13 crystals of space group R3m are listed below with their volume per atom, formation energy and density. All values were calculated with rev-vdW-DF2 in VASP.

| crystal | volume per atom (Å³) | formation energy (eV/atom) | density (g/cm³) |
|---|---|---|---|
| SnC | 17.4 | 1.2120 | 6.241 |
| Sc3SbTe6 | 30.4 | −0.9274 | 5.592 |
| CaRuN2 | 14.3 | −0.1506 | 4.895 |
| YbGePCl | 23.9 | −1.2798 | 5.428 |
| Si4SnPbC4 | 14.2 | −0.0678 | 5.692 |
| TiMnSe3 | 20.6 | −0.7305 | 5.477 |
| NaBiHN | 15.8 | 0.1475 | 6.507 |
| FeAuSO | 14.7 | −0.4668 | 8.476 |
| Sc2GeTe2Se2 | 27.1 | −1.0848 | 5.036 |
| Sc2TeSe2 | 25.4 | −1.5210 | 4.901 |
| Sc2Ge2Te5 | 28.8 | −0.6971 | 5.592 |
| TiTe2 | 27.0 | −0.6095 | 6.204 |
| AlGaPN | 15.7 | −0.4554 | 3.736 |

Of all entries, Sc3SbTe6 shows the largest volume per atom (30.4 Å³) and Si4SnPbC4 the smallest volume per atom (14.2 Å³). Where the formation energy is higher, the volume per atom is usually smaller. One case against the trend: for Sc2Ge2Te5 the formation energy is −0.6971 eV/atom and the volume per atom is 28.8 Å³, for YbGePCl the formation energy is −1.2798 eV/atom and the volume per atom is 23.9 Å³. The higher formation energy here comes with the larger volume per atom. Likewise, SnC has a higher formation energy than CaRuN2 (1.2120 eV/atom, −0.1506 eV/atom), and still its volume per atom of 17.4 Å³ is larger than the 14.3 Å³ found for CaRuN2. The mean volume per atom is 27.7 Å³ among the 5 crystals that contain tellurium and 17.1 Å³ among the others.